The following table lists 11 crystals that contain iridium together with their density of states near the Fermi level and Fermi velocity, values that were obtained from WC calculations carried out in FLEUR MaX-R8.1. The calculations start from crystal structures that had already been relaxed with r2SCAN. The mean atomic mass requires no calculation, since it is fixed by the chemical formula alone.

| crystal | structure | DOS within 0.2 eV of the Fermi level (states/eV per atom) | mean atomic mass (u) | mean Fermi velocity (×10⁵ m/s) |
|---|---|---|---|---|
| IrRu | P-3m1 | 0.886 | 146.6 | 5.2 |
| IrMo | WC type | 0.779 | 144.1 | 5.8 |
| IrMo | R-3m | 0.815 | 144.1 | 6.3 |
| IrRu3 | Pmm2 | 0.811 | 123.9 | 5.8 |
| Al2Ir | antifluorite | 0.419 | 82.1 | 8.5 |
| IrMo | CsCl type | 1.946 | 144.1 | 3.9 |
| Ga2CuIr | P4/mmm | 0.370 | 98.8 | 4.5 |
| NiIr2 | CdI2 type | 1.318 | 147.7 | 3.9 |
| IrAs | NiAs type | 0.547 | 133.6 | 6.8 |
| In2CuIr | P4/mmm | 0.535 | 121.4 | 4.4 |
| GaIr | R-3m | 0.616 | 131.0 | 6.3 |

As a rough tendency, rather than a strict rule, the mean atomic mass is higher for those crystals whose density of states near the Fermi level is higher. The comparison between IrRu3 and IrAs does not fit this picture. The density of states near the Fermi level of IrRu3 is 0.811 states/eV per atom, higher than the 0.547 states/eV per atom of IrAs, but the mean atomic mass of IrRu3 is lower, at 123.9 u compared with 133.6 u. Within this set, IrMo (CsCl type) has the highest density of states near the Fermi level, at 1.946 states/eV per atom, whereas Ga2CuIr has the lowest density of states near the Fermi level, at 0.370 states/eV per atom.